**Single layers and their effective hole mass and effective electron mass**

The table below lists effective hole mass and effective electron mass for 6 single layers. All values were calculated with PBEsol in GPAW 26.7.0. The crystal structures had been relaxed beforehand with rev-vdW-DF2, a different method from the one used here.

| crystal | hole mass (mₑ) | electron mass (mₑ) |
|---|---|---|
| MoO3 | 1.2 | 0.58 |
| Ge2SeS | 0.3 | 0.27 |
| HfPtSe2S2 | 0.3 | 0.42 |
| MoTe2 | 0.7 | 0.58 |
| BN | 0.6 | 0.93 |
| WS2 | 0.4 | 0.31 |

For effective electron mass, BN is at the top with 0.93 mₑ. Ge2SeS is at the bottom with 0.27 mₑ. Crystals with a larger effective hole mass mostly have a larger effective electron mass as well. It is a tendency, not a strict rule. MoO3 is one case that doesn't fit. Its effective hole mass of 1.2 mₑ is larger than the 0.6 mₑ of BN. Its effective electron mass of 0.58 mₑ is smaller than the 0.93 mₑ of BN. Split the table by whether the crystals contain sulfur. The 3 that do average 0.33 mₑ in effective electron mass, the others 0.70 mₑ.